## Calculation record: band gap, effective electron mass, density and lattice parameter a of crystals of space group F-43m that contain oxygen

The table lists the calculated band gap, effective electron mass, density and lattice parameter a of 9 crystals of space group F-43m that contain oxygen. All values were obtained with LDA in GPAW.

| crystal | band gap (eV) | electron mass (mₑ) | density (g/cm³) | a (Å) |
|---|---|---|---|---|
| BeWO4 | 4.88 | 2.6 | 3.679 | 7.74 |
| KBaZrNbO6 | 2.32 | 0.5 | 5.723 | 8.09 |
| BaSrZrTiO6 | 2.41 | 0.6 | 5.941 | 8.01 |
| TiSiO4 | 4.20 | 3.3 | 1.908 | 7.87 |
| BaSrTaAlO6 | 3.64 | 0.8 | 7.405 | 7.80 |
| BeMoO4 | 4.20 | 3.5 | 2.457 | 7.70 |
| BaSrZnMoO6 | 2.08 | 1.4 | 6.518 | 7.89 |
| BaCaScTaO6 | 3.09 | 0.5 | 6.431 | 8.02 |
| SrHfTiPbO6 | 2.62 | 0.6 | 8.165 | 7.95 |

Crystals with a larger lattice parameter a tend to have a smaller effective electron mass. The tendency does not hold for TiSiO4 compared with BeWO4. Although the lattice parameter a of TiSiO4 is larger, at 7.87 Å against 7.74 Å, its effective electron mass of 3.3 mₑ is larger than the 2.6 mₑ of BeWO4. The lattice parameter a ranges from 7.70 Å for BeMoO4 to 8.09 Å for KBaZrNbO6.

As a rule, LDA yields band gaps smaller than those measured.